**Point defects in crystals that contain cobalt: density of states near the Fermi level, defect formation energy and maximum shift of a host atom**

For each of 10 point defects in crystals that contain cobalt, the table gives density of states near the Fermi level, defect formation energy and maximum shift of a host atom. Values are results of PBEsol calculations carried out with VASP 6.6.1.

| crystal | crystal structure | defect | DOS within 0.4 eV of the Fermi level (states/eV per atom) | defect formation energy (eV) | max. shift of a host atom (Å) |
|---|---|---|---|---|---|
| CoNi3Si8 | Pmmm | Si vacancy (next to 4 Ni), cell of 23 atoms | 0.3 | 1.586 | 0.04 |
| Al2CoIr | P4/mmm | Ir-on-Co antisite, cell of 32 atoms | 0.3 | -0.578 | 0.05 |
| Co3Si2SeS | R3m | Si-on-S antisite, cell of 28 atoms | 0.5 | 0.817 | 0.13 |
| GaFe2Co3 | P4/mmm | Ga-on-Fe antisite, cell of 24 atoms | 0.6 | -0.662 | 0.04 |
| HfCo2Si2 | I4/mmm | Co-on-Hf antisite, cell of 25 atoms | 0.6 | 3.693 | 0.05 |
| CoMo15 | Pm-3m | Mo vacancy (site 1 of 4), cell of 31 atoms | 0.8 | 2.898 | 0.03 |
| Fe3Co2Ni | P4/mmm | Fe-on-Ni antisite, cell of 24 atoms | 1.0 | -0.227 | 0.02 |
| FeCo3 | Cu3Au type | Fe vacancy, cell of 31 atoms | 1.2 | 2.139 | 0.05 |
| MnCoNi6 | P4/mmm | Ni-on-Co antisite, cell of 32 atoms | 1.3 | -0.007 | 0.01 |
| Co4WMo | F-43m | Mo-on-Co antisite, cell of 24 atoms | 1.5 | 0.764 | 0.10 |

No clear relation between the density of states near the Fermi level and the maximum shift of a host atom is apparent in this table. For the 3 crystals in the table that contain nickel, the maximum shift of a host atom averages 0.02 Å. The remaining crystals average 0.06 Å. All defects are treated as neutral, with energies for atoms exchanged with the pure elements.